### Density of states near the Fermi level and Fermi velocity across crystals of three elements

We look at 13 crystals of three elements. Their density of states near the Fermi level and Fermi velocity were calculated with PBE. The code was GPAW. The crystal structures were relaxed beforehand with PBEsol. Mean atomic mass comes from the formula alone. No calculation is needed.

<table>
<tr><th>crystal</th><th>DOS within 0.2 eV of the Fermi level (states/eV per atom)</th><th>mean atomic mass (u)</th><th>mean Fermi velocity (×10⁵ m/s)</th></tr>
<tr><td>CuPdSn2 (P-3m1)</td><td>0.3</td><td>101.85</td><td>10.3</td></tr>
<tr><td>HgPbTe2 (R-3m)</td><td>0.3</td><td>165.75</td><td>6.8</td></tr>
<tr><td>TiTaSi2 (P-6m2)</td><td>0.4</td><td>71.25</td><td>6.6</td></tr>
<tr><td>ZrMoN2 (R-3m)</td><td>0.5</td><td>53.80</td><td>4.8</td></tr>
<tr><td>TiNbSi2 (R-3m)</td><td>0.6</td><td>49.24</td><td>3.6</td></tr>
<tr><td>ScNbGa2 (Pmm2)</td><td>0.7</td><td>69.33</td><td>3.1</td></tr>
<tr><td>TiCu2Au (P4/mmm)</td><td>0.8</td><td>92.98</td><td>2.7</td></tr>
<tr><td>Hf2CoCu (P4/mmm)</td><td>0.8</td><td>119.86</td><td>3.8</td></tr>
<tr><td>TiZn2Ni (P4/mmm)</td><td>0.9</td><td>59.33</td><td>3.3</td></tr>
<tr><td>Co2RhRu (P3m1)</td><td>1.1</td><td>80.46</td><td>3.6</td></tr>
<tr><td>FeCo2Pd (P-6m2)</td><td>1.1</td><td>70.03</td><td>2.5</td></tr>
<tr><td>NiCuRu (I4mm)</td><td>1.2</td><td>74.44</td><td>2.9</td></tr>
<tr><td>Cu2PtRh (P4/mmm)</td><td>1.5</td><td>106.27</td><td>2.4</td></tr>
</table>

CuPdSn2 has the highest Fermi velocity, at 10.3 ×10⁵ m/s. Cu2PtRh has the lowest, at 2.4 ×10⁵ m/s. Crystals with a higher density of states near the Fermi level mostly have a lower Fermi velocity. The tendency does not hold for Co2RhRu and TiCu2Au. The density of states near the Fermi level is 1.1 states/eV per atom for Co2RhRu and 0.8 states/eV per atom for TiCu2Au. The Fermi velocity is 3.6 ×10⁵ m/s for Co2RhRu and 2.7 ×10⁵ m/s for TiCu2Au, so higher for Co2RhRu.